Calculated values: Young's modulus, elastic constant C12 and formation energy of crystals that contain cadmium

For 7 crystals that contain cadmium, the table gives the Young's modulus, elastic constant C12 and formation energy as calculated with SevenNet-l3i5 in SevenNet 0.13.0.

```
crystal,Young's modulus (GPa),C12 (GPa),formation energy (eV/atom)
SrHf2CdO6 (Fm-3m),211.56,82.8,-2.83
CdCu2SnO4 (P-3m1),61.24,62.7,-0.79
CdGe2Te3 (P-3m1),49.58,28.7,-0.14
MgCdGeSnO6 (R3),156.72,122.8,-1.75
Ca2ZnCdO4 (P4/mmm),158.68,86.3,-2.01
CdAgN (P-6m2),53.46,63.7,0.55
CdSnO3 (R32),115.88,134.6,-1.39
```

Crystals with a higher Young's modulus tend to have a lower formation energy. One exception is CdAgN, whose Young's modulus (53.46 GPa) is higher than that of CdGe2Te3 (49.58 GPa) while its formation energy (0.55 eV/atom) is higher than that of CdGe2Te3 (−0.14 eV/atom).